Below are the band gap, shear modulus, electron mean free path at 300 K and c-axis phonon-limited resistivity at 300 K of 10 crystals of four elements, all calculated in the unnamed plane-wave code at the PBEsol level.

\begin{tabular}{lrrrr}
\hline
crystal & band gap (eV) & shear modulus (GPa) & electron mean free path at 300 K (nm) & c-axis phonon-limited resistivity at 300 K (μΩ cm) \\
\hline
Nb2V2CN3 (P3m1) & 0.0 & 213 & 3 & 412 \\
Nb2WCN2 (P-6m2) & 0.0 & 207 & 8 & 174 \\
TiAlNiRu (P4mm) & 0.0 & 97 & 16 & 44 \\
TiAlWC (P-3m1) & 0.0 & 122 & 10 & 182 \\
Zr3Al3Cu2Pt (P-62m) & 0.0 & 77 & 5 & 41 \\
ZrHf2WN4 (P3m1) & 0.0 & 140 & 3 & 68 \\
NbMoSiC (P-6m2) & 0.0 & 110 & 4 & 38 \\
Sc3Al3Ga2Pt (P-62m) & 0.0 & 79 & 12 & 21 \\
TiNb2CN2 (P-6m2) & 0.0 & 168 & 3 & 43 \\
In2Ni2SnSb (P-4m2) & 0.0 & 36 & 11 & 19 \\
\hline
\end{tabular}

The shear modulus is highest for Nb2V2CN3, at 213 GPa, and lowest for In2Ni2SnSb, at 36 GPa. The c-axis phonon-limited resistivity at 300 K mostly rises with the shear modulus: a higher shear modulus tends to come with a higher c-axis phonon-limited resistivity at 300 K. TiNb2CN2 goes against this: its shear modulus is higher than that of TiAlWC (168 GPa against 122 GPa), yet its c-axis phonon-limited resistivity at 300 K is lower (43 μΩ cm against 182 μΩ cm). Averaged over the 4 crystals that contain nitrogen, the shear modulus is 182 GPa, against 87 GPa for the remainder.